Calculated band gap, electron affinity and ionisation energy for films that contain antimony

The table below lists band gap, electron affinity and ionisation energy for 7 films that contain antimony. All values were calculated with LDA in VASP. The input structures had already been relaxed using PBE.

```json
[
  {"crystal": "InSb(110)", "crystal structure": "zinc blende", "film": "11.7 Å", "band gap (eV)": 0.4, "electron affinity (eV)": 4.330, "ionisation energy (eV)": 4.7},
  {"crystal": "Ge2BiSbTe5(010)", "crystal structure": "Cm", "film": "12.3 Å", "band gap (eV)": 0.5, "electron affinity (eV)": 4.324, "ionisation energy (eV)": 4.9},
  {"crystal": "GaIn2SbAs2(11-20)", "crystal structure": "P3m1", "film": "8.8 Å", "band gap (eV)": 0.7, "electron affinity (eV)": 4.308, "ionisation energy (eV)": 5.0},
  {"crystal": "GaInSbAs(11-20)", "crystal structure": "P3m1", "film": "8.7 Å", "band gap (eV)": 0.8, "electron affinity (eV)": 4.256, "ionisation energy (eV)": 5.1},
  {"crystal": "GaAlSb2(11-20)", "crystal structure": "R3m", "film": "8.8 Å", "band gap (eV)": 0.7, "electron affinity (eV)": 4.246, "ionisation energy (eV)": 4.9},
  {"crystal": "GaSb(110)", "crystal structure": "zinc blende", "film": "4.4 Å", "band gap (eV)": 0.8, "electron affinity (eV)": 4.201, "ionisation energy (eV)": 5.0},
  {"crystal": "Sn2Sb2Se5(010)", "crystal structure": "Cm", "film": "5.9 Å", "band gap (eV)": 1.1, "electron affinity (eV)": 3.974, "ionisation energy (eV)": 5.1}
]
```

InSb(110) has the largest electron affinity in the table, at 4.330 eV. Sn2Sb2Se5(010) has the smallest, at 3.974 eV. In most cases, a larger band gap goes with a smaller electron affinity. The trend fails for GaInSbAs(11-20) and GaAlSb2(11-20). Of the two, GaInSbAs(11-20) has the larger band gap, at 0.8 eV against 0.7 eV. Yet its electron affinity of 4.256 eV is larger than the 4.246 eV of GaAlSb2(11-20). Grouped by whether they contain indium: mean electron affinity is 4.298 eV for the 3 that do and 4.186 eV for those that do not.